## Computed band gap and effective electron mass for a set of crystals of space group P4/mmm

In the table, 6 crystals of space group P4/mmm are listed together with their band gap and effective electron mass, obtained from PBE calculations performed in CP2K. The crystal structures used here had previously been relaxed with PBEsol. No calculation is involved in the mean atomic mass, which is determined by the formula.

| crystal | mean atomic mass (u) | band gap (eV) | electron mass (mₑ) |
|---|---|---|---|
| Li2TaNbO6 | 38.4 | 1.6 | 0.40 |
| Sc2AlGaN4 | 30.3 | 0.4 | 0.30 |
| BaCaSn2O6 | 51.1 | 1.0 | 0.17 |
| CsRbCa2Cl6 | 51.1 | 5.3 | 0.41 |
| BaSrZrSnO6 | 53.1 | 1.9 | 0.33 |
| NaLaTi2O6 | 35.4 | 1.9 | 0.59 |

- The smallest band gap was calculated for Sc2AlGaN4, 0.4 eV, whereas CsRbCa2Cl6 reaches the largest band gap in the set, 5.3 eV.
- In general, the effective electron mass is larger where the band gap is larger.
- This does not hold for BaCaSn2O6 compared with Sc2AlGaN4. With a larger band gap, 1.0 eV versus 0.4 eV, BaCaSn2O6 nonetheless has a smaller effective electron mass, 0.17 mₑ versus 0.30 mₑ.